Crystals of space group P3m1 that contain carbon, minimum optical phonon frequency and lattice parameter a from calculation

The minimum optical phonon frequency and lattice parameter a of 7 crystals of space group P3m1 that contain carbon were calculated with r2SCAN in the unnamed plane-wave code and are tabulated below.

\begin{tabular}{lrr}
\hline
crystal & min. optical phonon at Γ (cm⁻¹) & a (Å) \\
\hline
Si7PbC8 & 64 & 3.150 \\
Si7GeC8 & 100 & 3.096 \\
SnC & 68 & 3.567 \\
WSi3C4 & 62 & 3.091 \\
MoSi3C4 & 95 & 3.094 \\
Si7SnC8 & 81 & 3.138 \\
Si2GeC & 117 & 3.464 \\
\hline
\end{tabular}

The highest minimum optical phonon frequency, 117 cm⁻¹, belongs to Si2GeC, the lowest, 62 cm⁻¹, to WSi3C4. Across the table, minimum optical phonon frequency does not follow lattice parameter a in any evident way.

The lattice parameter a of Si7GeC8 (3.096 Å) is close to that of WSi3C4 (3.091 Å), while the minimum optical phonon frequency is 100 cm⁻¹ and 62 cm⁻¹ respectively. In the series Si7GeC8 100 cm⁻¹, Si7SnC8 81 cm⁻¹, Si7PbC8 64 cm⁻¹, where one element moves down a group of the periodic table, the minimum optical phonon frequency falls at each step.